### Results for crystals of three elements: elastic constant C13, mean nearest-neighbour distance and elastic constant C33

MACE 0.3.16 was used to calculate elastic constant C13, mean nearest-neighbour distance and elastic constant C33 at the MACE-MPA-0 level for 15 crystals of three elements, and the table reports the values obtained.

```
crystal    structure  C13 (GPa)  mean nearest-neighbour distance (Å)  C33 (GPa)
Cu2AgIr        I-4m2        125                               2.6577      201.9
Mn2Au3Rh3      P-4m2        134                               2.7685      215.2
GaCuO2           R3m         64                               1.9163       89.7
Fe9Ni2Pt      P4/mmm        183                               2.4997      221.5
Hf5SnN8         R-3m        113                               2.1088      268.1
Al3AsP2         P3m1         55                               2.3905      169.1
Sn2PbO4     P4_2/mbc         31                               2.1959       95.9
MnNiF6           R-3         25                               1.8632      105.3
Hf2VRh        P4/mmm         95                               2.8418      258.5
ZnSiSb2          R3m         28                               2.6075       70.8
Al4NiHg         R-3m         55                               2.4523      129.0
TaNbSe8         P422         16                               2.5869      111.7
Sr3SiSe         P3m1          6                               3.1195       25.0
Cd5CuO6         P31m         80                               2.1135      109.7
AlFe6Ge2       P-62m        122                               2.4643      199.2
```

The largest value of elastic constant C33 is found for Hf5SnN8, the smallest for Sr3SiSe. The two values are 268.1 GPa and 25.0 GPa. In general, where the elastic constant C33 is higher, the elastic constant C13 is higher too.

Compare TaNbSe8 (elastic constant C33 111.7 GPa, elastic constant C13 16 GPa) with GaCuO2 (elastic constant C33 89.7 GPa, elastic constant C13 64 GPa). Here the crystal with the higher elastic constant C33 has the lower elastic constant C13. Of the crystals in the table, 3 contain oxygen. Their mean elastic constant C33 is 98.4 GPa, compared with 164.6 GPa for the others.